I ran PBEsol calculations in VASP 6.6.1 for 7 crystals of three elements, and the table gives the volume per atom and density that came out of them. Unlike the other columns, the mean atomic mass follows from the formula alone.

```
crystal            volume per atom (Å³)  density (g/cm³)  mean atomic mass (u)
AgInTe2 (I-42d)                   32.99              6.0                 119.5
KLaSe2 (I4_1/amd)                 30.35              4.6                  84.0
ZrSi2Sb4 (P-42m)                  29.81              5.0                  90.6
AlGa3Sb4 (P-43m)                  28.78              5.2                  90.4
PbSnS2 (Pmc2_1)                   24.34              6.7                  97.5
KTaO3 (Cm)                        12.72              7.0                  53.6
SrSiH6 (R-3)                       9.18              2.8                  15.2
```

As a tendency, the mean atomic mass and the volume per atom rise together in this table. The tendency does not hold for PbSnS2 and KLaSe2. The mean atomic mass of PbSnS2 is 97.5 u and that of KLaSe2 is 84.0 u, but the volume per atom of PbSnS2, 24.34 Å³, is smaller than the 30.35 Å³ of KLaSe2. Of all the crystals here, AgInTe2 has the largest volume per atom (32.99 Å³), while SrSiH6 has the smallest (9.18 Å³).